## How single layers compare in mean nearest-neighbour distance, ionisation energy and band gap

None of the numbers below were measured. The mean nearest-neighbour distance, ionisation energy and band gap of these 7 single layers were calculated with WC in ABINIT 10.8.3.

```
crystal  mean nearest-neighbour distance (Å)  ionisation energy (eV)  band gap (eV)
BN                                    1.4466                   5.885          4.671
MoSe2                                 2.5221                   5.333          1.552
SnS2                                  2.5729                   6.762          1.520
MoTe2                                 2.7190                   4.887          1.153
HfS2                                  2.5313                   6.331          1.144
ZrS2                                  2.5511                   6.394          1.054
BSb                                   2.1388                   4.568          0.332
```

Of all the crystals here, BN has the largest band gap (4.671 eV) and BSb the smallest (0.332 eV). In this table, band gap and mean nearest-neighbour distance show no clear connection.